**Calculated density and volume per atom for crystals with the zinc-blende structure**

The workflow computed density and volume per atom for 9 crystals with the zinc-blende structure. It used RPBE+D3(BJ) as the method and GPAW 26.7.0 as the program. The results are collected in the following table. The mean atomic mass is not a calculated result. It follows directly from the chemical formula.

```
crystal	density (g/cm³)	mean atomic mass (u)	volume per atom (Å³)
HgS	8.00	116.33	24.2
CuI	6.56	95.22	24.1
MgTe	4.30	75.95	29.4
CdS	5.16	72.23	23.2
AlAs	4.04	50.95	20.9
GaP	4.36	50.35	19.2
ZnS	4.44	48.72	18.2
BAs	5.75	42.87	12.4
BN	3.61	12.41	5.7
```

For MgTe, the volume per atom is 29.4 Å³. No other crystal in the table reaches this value. At the other end, BN has the smallest volume per atom, 5.7 Å³. Sorting by mean atomic mass gives a rough picture of the volume per atom. Crystals with a higher mean atomic mass mostly also have a larger volume per atom. Compare HgS with MgTe. The mean atomic mass is 116.33 u for HgS and 75.95 u for MgTe, so it is higher for HgS. The volume per atom is 24.2 Å³ for HgS and 29.4 Å³ for MgTe, which is smaller for HgS. The series ZnS 18.2 Å³, CdS 23.2 Å³, HgS 24.2 Å³ replaces one element by the next one down its group. Each step raises the volume per atom.